This table contains calculated values of the shear modulus, bulk modulus and volume per atom for 9 crystals that contain zinc. The calculations were made with MACE-MPA-0+D3(BJ) in MACE.

```
crystal	shear modulus (GPa)	bulk modulus (GPa)	volume per atom (Å³)
HgZnTe2 (P6_3mc)	16	45.43	31.789
Zn2CdTe3 (Cmc2_1)	17	48.72	30.683
RbZnCl3 (P6_3/mmc)	7	21.40	25.568
Zn2CdHgSe3S (Pm)	17	54.69	24.890
Zn2Sn2As3P (C2)	27	71.73	24.545
Ca3ZnO4 (Pm-3m)	77	123.64	12.809
Mg2Zn5CdO8 (Pm)	36	124.91	12.571
MgZn5O6 (P31m)	40	138.71	12.095
Zn3Be2O5 (Imm2)	64	150.58	9.689
```

The volume per atom mostly decreases as the bulk modulus increases. HgZnTe2 does not follow this tendency. Compared with RbZnCl3, it has the higher bulk modulus (45.43 GPa against 21.40 GPa), but the larger volume per atom (31.789 Å³ against 25.568 Å³). Averaged over the 4 crystals that contain oxygen, the bulk modulus is 134.46 GPa. Over the other crystals it is 48.39 GPa. The bulk modulus ranges from 21.40 GPa for RbZnCl3 to 150.58 GPa for Zn3Be2O5.